The table lists the density of states near the Fermi level and Fermi velocity of 11 crystals of two elements, calculated with WC in Elk. These calculations were performed on structures that had already been relaxed at the PBE level. The mean atomic mass listed in the table follows from the formula of each crystal rather than from the computed results.

```
crystal,structure,mean atomic mass (u),DOS within 0.2 eV of the Fermi level (states/eV per atom),mean Fermi velocity (×10⁵ m/s)
V2Ni,antifluorite,53.5,1.92,2.3
NiRu,P4/mmm,79.9,1.42,3.6
HfAg3,Cu3Au type,125.5,1.16,3.4
VW,Cmmm,117.4,0.91,4.9
FePd3,Cu3Au type,93.8,0.87,3.0
MoN,NiAs type,55.0,0.83,3.6
NbW,Cmmm,138.4,0.65,7.3
VH2,fluorite,17.7,0.48,3.4
GaSb,I-4m2,95.7,0.41,11.8
YB2,P6/mmm,36.8,0.33,6.0
HfN,rock salt,96.2,0.31,10.7
```

For most crystals in the table, a higher density of states near the Fermi level is accompanied by a lower Fermi velocity. An exception to this tendency is VW: its density of states near the Fermi level is higher than that of VH2 (0.91 states/eV per atom against 0.48 states/eV per atom), yet its Fermi velocity is higher (4.9 ×10⁵ m/s against 3.4 ×10⁵ m/s). At the upper end of the range of density of states near the Fermi level lies V2Ni with 1.92 states/eV per atom. At the lower end lies HfN with 0.31 states/eV per atom.